**Bulk modulus and estimated Vickers hardness in crystals that contain arsenic**

Calculations with PET-OMat-S in UPET gave the bulk modulus and estimated Vickers hardness of 12 crystals that contain arsenic. The table shows the results. The mean atomic mass is not a calculated result. It follows from the formula.

```
crystal      structure  mean atomic mass (u)  bulk modulus (GPa)  estimated Vickers hardness (GPa)
Al4AsP2N            Pm                  32.4                  86                                 7
Al3AsP2           Imm2                  36.3                  77                                 7
Al7As5P2           R3m                  44.7                  71                                 6
Al2SbAs         Pca2_1                  62.7                  57                                 5
AlGa5As5N           Pm                  63.7                  69                                 6
AlGaIn3As4P         Cm                  77.2                  55                                 5
In3AsP2           Pmm2                  80.2                  54                                 4
Ga3In2As5           C2                  81.3                  54                                 5
In4SbAsP2           Cm                  89.7                  47                                 4
In7As6P            R3m                  91.7                  49                                 4
InAs              Pa-3                  94.9                  46                                 4
AlIn6Sb2As5         Cm                  95.3                  46                                 4
```

The bulk modulus tends to fall as the mean atomic mass rises. When the mean atomic mass is higher, the bulk modulus is mostly lower. An exception is AlGa5As5N. Its mean atomic mass of 63.7 u is higher than the 62.7 u of Al2SbAs. Its bulk modulus of 69 GPa is higher than the 57 GPa of Al2SbAs. Crystals that contain indium number 7. On average their bulk modulus is 50 GPa, against 72 GPa for the others.